# Minimum direct gaps of crystals that contain silicon

Below are minimum direct gaps of 13 crystals that contain silicon, calculated with r2SCAN0 using VASP. Geometries come from an earlier relaxation with PBE. Mean atomic masses are from the formulas, not from the runs.

| crystal | minimum direct gap (eV) | mean atomic mass (u) |
|---|---|---|
| Mg6SiO8 (P6_3mc) | 3.072 | 20.13 |
| SiGeO4 (Cmmm) | 5.983 | 27.45 |
| Si3SnO8 (Fmm2) | 6.366 | 27.58 |
| SiGe6O8 (P6_3mc) | 4.743 | 39.46 |
| SiO2 (Pbcn) | 8.688 | 20.03 |
| HfSi2N4 (I-42d) | 5.526 | 41.53 |
| ZrHfSi2O8 (P1) | 7.359 | 37.82 |
| TiSi2O6 (C222) | 7.031 | 22.23 |
| ZnSiN2 (P3m1) | 2.880 | 30.37 |
| ZrHfSi2O8 (P2) | 6.863 | 37.82 |
| Mg2TiSiO6 (R3) | 6.206 | 22.06 |
| SiSn6O8 (P6_3mc) | 3.610 | 57.89 |
| ZrSiGeO6 (P2) | 7.298 | 31.99 |

I see no consistent link between the mean atomic mass and the minimum direct gap in these data. Mean minimum direct gap: 7.173 eV for the 3 crystals that contain zirconium, 5.410 eV for the others.